**Films with (110) faces: electron affinity, band gap and ionisation energy**

Calculations with PBE+D3, performed in SIESTA, yield the electron affinity, band gap and ionisation energy of the 8 films with (110) faces listed below. The structures used here are those obtained earlier by relaxation with PBE.

| crystal | crystal structure | film | electron affinity (eV) | band gap (eV) | ionisation energy (eV) |
|---|---|---|---|---|---|
| ZnGeP2(110) | I-42d | 3.9 Å | 4.34 | 1.34 | 5.7 |
| Mg2As2O7(110) | C2/m | 5.2 Å | 4.15 | 3.14 | 7.3 |
| In2Si2O7(110) | C2/m | 10.5 Å | 5.13 | 1.98 | 7.1 |
| SiGeO4(110) | C222_1 | 10.1 Å | 4.48 | 3.80 | 8.3 |
| GaP(110) | zinc blende | 11.7 Å | 3.99 | 1.18 | 5.2 |
| GeSnO4(110) | I4_1md | 7.0 Å | 6.29 | 1.59 | 7.9 |
| Na2LiGaAs2(110) | Cmce | 13.9 Å | 3.17 | 0.71 | 3.9 |
| SiO2(110) | rutile | 6.0 Å | 4.14 | 4.00 | 8.1 |

The largest band gap in the table belongs to SiO2(110), with 4.00 eV, and the smallest to Na2LiGaAs2(110), with 0.71 eV. Crystals with a higher ionisation energy tend to have a larger band gap as well. The tendency does not hold for SiGeO4(110) and SiO2(110). With an ionisation energy of 8.3 eV, SiGeO4(110) exceeds SiO2(110) (8.1 eV), but the band gap of SiGeO4(110), 3.80 eV, is smaller than that of SiO2(110), 4.00 eV. The mean band gap is 2.90 eV over the 5 crystals that contain oxygen and 1.08 eV over the remaining ones.